The table below lists the maximum shift of a host atom and defect formation energy of 15 point defects in crystals that contain germanium, calculated with MACE-MPA-0 in MACE.

\begin{tabular}{lrrrr}
\hline
crystal & crystal structure & defect & max. shift of a host atom (Å) & defect formation energy (eV) \\
\hline
Si3GeSn2N8 & Pm & N vacancy (site 8 of 8), cell of 27 atoms & 0.12 & 4.197 \\
ZrHfGe2O8 & I-4 & O vacancy (site 1 of 2), cell of 23 atoms & 0.28 & 4.094 \\
Si11Ge & P3m1 & Ge interstitial, cell of 37 atoms & 1.32 & 3.067 \\
TlGeI3 & Cmcm & Ge-on-I antisite (site 2 of 2), cell of 30 atoms & 0.73 & 2.597 \\
CuIrGeS4 & Imma & S vacancy (next to 1 Cu, 1 Ge and 2 Ir), cell of 27 atoms & 0.65 & 2.209 \\
CaLaCu4Ge4 & C2/m & La interstitial, cell of 31 atoms & 4.26 & 1.577 \\
Ge7Te6Se & R3 & Ge-on-Te antisite (site 1 of 2), cell of 28 atoms & 0.33 & 1.196 \\
WSiGe & I4mm & H interstitial, cell of 28 atoms & 0.17 & 0.990 \\
SiGe3N4O2 & P1 & O interstitial, cell of 31 atoms & 0.54 & 0.684 \\
SiGe7Sn4 & P3m1 & Sn-on-Ge antisite (site 1 of 7), cell of 36 atoms & 0.16 & 0.325 \\
SiGe4 & R-3m & Si-on-Ge antisite (site 4 of 4), cell of 30 atoms & 0.04 & 0.020 \\
Ge2Sn5C3 & P3m1 & Sn vacancy (site 5 of 5), cell of 29 atoms & 2.60 & -0.048 \\
Ge7C & P-43m & C vacancy, cell of 31 atoms & 0.08 & -0.420 \\
SiGe & Pm & O interstitial, cell of 33 atoms & 0.52 & -1.971 \\
Hf2SiGeTe2 & P-4m2 & O interstitial, cell of 25 atoms & 0.31 & -2.585 \\
\hline
\end{tabular}

The largest maximum shift of a host atom in the table belongs to the La interstitial in CaLaCu4Ge4, with 4.26 Å. At the other end of the range lies the Si-on-Ge antisite in SiGe4, with 0.04 Å. No consistent tendency in the defect formation energy can be read from the maximum shift of a host atom for this set of crystals.

All defects are taken as neutral. Their energies are given for atoms exchanged with the pure elements.